## Crystals of space group Cmmm: densities

For 14 crystals of space group Cmmm I calculated the densities with r2SCAN, using VASP, and collected the results in the table below. The mean atomic mass column needs no calculation at all, since the formula fixes it.

\begin{tabular}{lrr}
\hline
crystal & density (g/cm³) & mean atomic mass (u) \\
\hline
Ti2CN & 5.1 & 30 \\
Ti3CN2 & 5.2 & 31 \\
Sr2ZrHfP4 & 5.3 & 71 \\
Cr2AlB2 & 5.4 & 31 \\
SrLaCuO4 & 6.4 & 51 \\
Ga7InN8 & 7.5 & 45 \\
MoSiGe & 7.7 & 66 \\
ZnCd3O4 & 7.8 & 58 \\
Ga3Ni5 & 9.1 & 63 \\
TiMo7 & 9.5 & 90 \\
TaAl & 10.4 & 104 \\
TaAlCo & 10.5 & 89 \\
Lu2CoRu5B4 & 10.6 & 80 \\
TaGe & 10.9 & 127 \\
\hline
\end{tabular}

Mean atomic mass and density broadly move in the same direction in this set: a higher mean atomic mass tends to come with a higher density. Compare Sr2ZrHfP4 with Ga7InN8. Although Sr2ZrHfP4 has the higher mean atomic mass, 71 u against 45 u, its density of 5.3 g/cm³ is lower than that of Ga7InN8, 7.5 g/cm³. The atoms of Sr2ZrHfP4 are heavier than those of Ga7InN8, yet Sr2ZrHfP4 is the less dense of the two. The reason is that they take up more room: 22.35 Å³ per atom against 9.87 Å³. Among the 3 crystals that contain tantalum, the mean density is 10.6 g/cm³. The remaining crystals give 7.2 g/cm³.

Whether every one of these crystals can be made is a separate question that these calculations do not answer. Some exist only on paper.